Below are 6 crystals that contain oxygen with their Young's modulus and c-axis lattice thermal conductivity at 300 K. We computed them with PBEsol, using Quantum ESPRESSO.

| crystal | structure | Young's modulus (GPa) | c-axis lattice thermal conductivity at 300 K (W/(m K)) |
|---|---|---|---|
| SiO2 | I4_1/amd | 382.26 | 81.8 |
| HfO2 | rutile | 273.29 | 31.3 |
| CaLi2GeO4 | I-42m | 120.52 | 4.8 |
| MgO | wurtzite | 109.54 | 114.0 |
| GeO2 | P3_121 | 59.91 | 9.4 |
| NaBO2 | I-42d | 232.61 | 9.3 |

Of all crystals here, SiO2 has the highest Young's modulus (382.26 GPa) and GeO2 the lowest Young's modulus (59.91 GPa). The c-axis lattice thermal conductivity at 300 K and the Young's modulus show no clear relation in this table.